Ionisation energy, band gap and electron affinity for a set of films that contain chlorine

Below are ionisation energy, band gap and electron affinity for 12 films that contain chlorine, as obtained from calculations with PBEsol in VASP. Prior to these calculations, all structures had been relaxed with PBE.

```
crystal         crystal structure    film  ionisation energy (eV)  band gap (eV)  electron affinity (eV)
TiBrCl(100)                P4/nmm  11.5 Å                     4.4            0.4                     4.0
Cs2BrCl(10-10)               R-3m   7.4 Å                     5.1            3.7                     1.4
CuAgCl2(11-20)               P3m1   3.9 Å                     5.2            1.4                     3.8
CsTlBrCl(110)                P4mm  13.7 Å                     5.2            3.3                     2.0
CsCl(110)               rock salt  12.5 Å                     5.5            4.1                     1.3
CuCl(10-10)              wurtzite  10.0 Å                     5.5            1.2                     4.2
AgCl(001)               rock salt  16.8 Å                     5.6            0.9                     4.7
Pb2ClOF(110)                 Cmme  10.6 Å                     5.7            2.6                     3.0
Na3ICl2(10-10)              P-3m1  11.0 Å                     5.7            3.1                     2.6
RbNaICl(110)                 P4mm   9.7 Å                     5.7            3.8                     1.9
KClO3(100)                   Pnma   6.9 Å                     6.6            5.7                     0.9
LaCl3(0001)                P6_3/m   8.8 Å                     7.2            3.7                     3.5
```

- AgCl(001) has the largest electron affinity, at 4.7 eV. KClO3(100) has the smallest, at 0.9 eV.
- The data show a tendency for electron affinity to decrease as band gap increases: entries with a larger band gap mostly have a smaller electron affinity.
- Compared with Na3ICl2(10-10), LaCl3(0001) has a larger band gap (3.7 eV against 3.1 eV) but a larger electron affinity (3.5 eV against 2.6 eV), contrary to the tendency.
- Averaged over the 3 entries that contain caesium, the electron affinity is 1.6 eV, compared with 3.2 eV for the rest.